For 13 crystals of space group Cmcm, the volumes per atom were calculated with PBE, using the unnamed plane-wave code, and the results are collected in the following table. The mean atomic mass given in the table is not a result of the calculations but follows directly from the formula.

```
crystal  mean atomic mass (u)  volume per atom (Å³)
Ce                        140                 26.61
BaScC2                     52                 19.68
PbTe                      167                 35.87
Sr                         88                 55.58
PbSe                      143                 30.19
PbS                       120                 27.52
BiP                       120                 26.29
MgBeS3                     26                 17.50
AlWB                       74                 11.72
MnAl2B3                    24                  9.27
SbS2                       62                 23.45
Hf                        178                 23.81
GaH                        35                 12.33
```

- The volume per atom is largest for Sr, at 55.58 Å³, and smallest for MnAl2B3, at 9.27 Å³.
- A larger volume per atom is, for the most part, accompanied by a higher mean atomic mass.
- One departure concerns Sr and Hf. With a volume per atom of 55.58 Å³, Sr exceeds Hf (23.81 Å³), while its mean atomic mass, at 88 u, is lower than that of Hf, at 178 u.
- The series PbS 27.52 Å³, PbSe 30.19 Å³, PbTe 35.87 Å³, in which one element descends its group, shows a volume per atom that increases throughout.